This table gives maximum zone-centre phonon frequency without LO shift and minimum optical phonon frequency for 14 crystals of space group Pmm2 that contain arsenic. They were computed in UPET at the PET-OMAD-S level. Mean atomic masses come from the formulas, not from the calculations.

```
crystal        max. phonon at Γ, no LO shift (cm⁻¹)  min. optical phonon at Γ (cm⁻¹)  mean atomic mass (u)
GaInBiAs                                      209.5                            37.96                117.11
Al2In2BiSbAs2                                 314.8                            42.29                 95.52
AlGaBiAs                                      314.9                            53.29                 95.15
HfNb2MoAs4                                    274.7                            59.59                 94.99
Al2In4Sb3As3                                  325.3                            34.47                 91.94
Al2In2Sb3As                                   321.9                            40.15                 90.48
InSbAsP                                       179.6                          −128.72                 85.62
AlGaIn2As4                                    332.9                            49.39                 78.25
AlGa3SbAs3                                    353.4                            55.92                 72.83
Ga8SbAs6P                                     335.3                            63.87                 72.50
In3BAs2P2                                     574.6                            47.69                 70.88
Ga3AlAs4                                      353.6                            66.36                 66.98
AlInAsP                                       397.0                            73.61                 61.92
Al8SbAs6P                                     393.5                            72.85                 51.13
```

Crystals with a higher minimum optical phonon frequency mostly have a lower mean atomic mass. The tendency does not hold for Al2In2BiSbAs2 and InSbAsP. Although the minimum optical phonon frequency of Al2In2BiSbAs2, 42.29 cm⁻¹, is higher than that of InSbAsP, −128.72 cm⁻¹, its mean atomic mass of 95.52 u is higher than the 85.62 u of InSbAsP.

Negative entries in the phonon table denote imaginary frequencies, which show that the structure is not stable in this form.